**Crystals of space group Cm that contain sulfur: band gaps**

In this experiment 8 crystals of space group Cm that contain sulfur were calculated with HSE06@PBE in GPAW 26.7.0, and their band gaps are set out below. Geometries were taken from a prior relaxation with r2SCAN. Unlike the other quantities, the mean atomic mass requires no calculation beyond the formula.

```
crystal     mean atomic mass (u)  band gap (eV)
Cd2TeS                      96.1          0.844
Cd4Te3S                    108.1          1.049
In4Te5S                    112.9          1.264
AlGaIn2S5O                  50.3          1.459
ZnCd5Se5S                   87.9          1.459
Cd5SnSeS5                   76.7          1.841
Zn3SeS2                     56.5          2.792
Mg5CdSe4S2                  51.2          3.397
```

Of the crystals in the table, Mg5CdSe4S2 has the largest band gap, at 3.397 eV, and Cd2TeS the smallest, at 0.844 eV. Sorting the table by mean atomic mass shows the band gap decreasing for the most part. The tendency fails for In4Te5S relative to Cd2TeS: the mean atomic mass is higher for In4Te5S (112.9 u, as against 96.1 u), whereas the band gap is larger (1.264 eV, as against 0.844 eV).